Work function, density of states near the Fermi level and mean nearest-neighbour distance across films that contain silicon

The table lists work function, density of states near the Fermi level and mean nearest-neighbour distance for 16 films that contain silicon. We compute every value with r2SCAN, running the unnamed code.

| crystal | crystal structure | film | work function (eV) | DOS within 0.2 eV of the Fermi level (states/eV per atom) | mean nearest-neighbour distance (Å) |
|---|---|---|---|---|---|
| Ti2SiGe(010) | C2/m | 3.7 Å | 3.9 | 1.05 | 2.611 |
| ThRh2Si2(100) | I4/mmm | 4.1 Å | 4.4 | 0.86 | 2.438 |
| ThOs2Si2(100) | I4/mmm | 4.2 Å | 4.7 | 0.81 | 2.480 |
| Th2SiGe(010) | – | 12 Å, Th at the surface | 3.3 | 0.76 | 2.846 |
| ZrNi2Si2(100) | I4/mmm | 11.2 Å | 4.6 | 0.71 | 2.347 |
| TiSi(010) | Cmmm | 12.6 Å | 3.6 | 0.63 | 2.639 |
| TiWSi2(010) | – | 8 Å, W at the surface | 4.2 | 0.62 | 2.635 |
| Zr2Ta10Si3(101) | – | 10 Å, Zr at the surface | 3.7 | 0.62 | 2.596 |
| WMoSi4(100) | Cmmm | 6.7 Å | 4.2 | 0.57 | 2.538 |
| NiPtSiGe(010) | P2_1/m | 5.3 Å | 4.8 | 0.54 | 2.301 |
| HfTiSi3Ge(100) | C2 | 8.6 Å | 4.1 | 0.39 | 2.559 |
| NiPdSi2(100) | Pmn2_1 | 8.5 Å | 4.8 | 0.37 | 2.293 |
| NiPdSiGe(100) | Pmn2_1 | 10.3 Å | 4.6 | 0.35 | 2.334 |
| SrPt2Si(11-20) | P6_222 | 4.1 Å | 3.1 | 0.34 | 2.445 |
| NiSi(001) | P2_13 | 11.3 Å | 4.8 | 0.31 | 2.307 |
| Pt2Si3(0001) | P6_3/mmc | 18.2 Å | 4.3 | 0.28 | 2.440 |

When the mean nearest-neighbour distance goes up, the work function mostly goes down. One exception shows up with TiWSi2(010) and SrPt2Si(11-20): TiWSi2(010) has the larger mean nearest-neighbour distance (2.635 Å against 2.445 Å), and still its work function is larger, 4.2 eV against 3.1 eV. Another pair that doesn't fit is ThOs2Si2(100) and ThRh2Si2(100). If you put their numbers side by side, the mean nearest-neighbour distance is 2.480 Å for ThOs2Si2(100) and 2.438 Å for ThRh2Si2(100), so ThOs2Si2(100) has the larger mean nearest-neighbour distance. The work function, though, is 4.7 eV for ThOs2Si2(100) and 4.4 eV for ThRh2Si2(100), which makes it larger for ThOs2Si2(100). For SrPt2Si(11-20) we find a mean nearest-neighbour distance of 2.445 Å and a work function of 3.1 eV. For Pt2Si3(0001) the mean nearest-neighbour distance is about the same, 2.440 Å, but the work function is clearly different, 4.3 eV. If we scan the mean nearest-neighbour distance column, Th2SiGe(010) comes out on top and NiPdSi2(100) ends up at the bottom.